### Lattice parameter a and formation energy across crystals of space group P4mm that contain ruthenium

Here is a table of 13 crystals of space group P4mm that contain ruthenium with their lattice parameter a and formation energy, all calculated with r2SCAN in VASP 6.6.1.

```
crystal      a (Å)  formation energy (eV/atom)
CuRuMo2       3.19                       0.220
TaCo3Ru3W     3.74                      -0.011
TiCo3Ru3Mo    3.70                      -0.027
Ru4GeP        3.79                      -0.108
TiTaCo3Ru3    3.72                      -0.119
TiNi3Ru3Mo    3.73                      -0.184
TaNb2Ru2W     3.19                      -0.254
TiTaCuRu      3.06                      -0.284
TiTaCoRu      3.08                      -0.478
TaAlNiRu      3.02                      -0.483
Ti3TaNb4Ru8   3.06                      -0.492
TiAlNiRu      3.05                      -0.718
Al7NiPt2Ru4   3.02                      -0.861
```

The lattice parameter a and the formation energy broadly move together here. A larger lattice parameter a usually means a higher formation energy, though not in every case. TiNi3Ru3Mo and CuRuMo2 are a case where the trend breaks. Although TiNi3Ru3Mo has the larger lattice parameter a, at 3.73 Å versus 3.19 Å, its formation energy is lower, at -0.184 eV/atom versus 0.220 eV/atom. A similar lattice parameter a does not mean a similar formation energy. TiTaCuRu has 3.06 Å and TiAlNiRu has 3.05 Å, yet the formation energies are -0.284 eV/atom and -0.718 eV/atom. Averaged over the 3 entries that contain aluminium, the lattice parameter a is 3.03 Å, compared with 3.43 Å for the remaining ones.

One caveat: whether all of these crystals can be made is not something this kind of calculation answers, and some exist only on paper.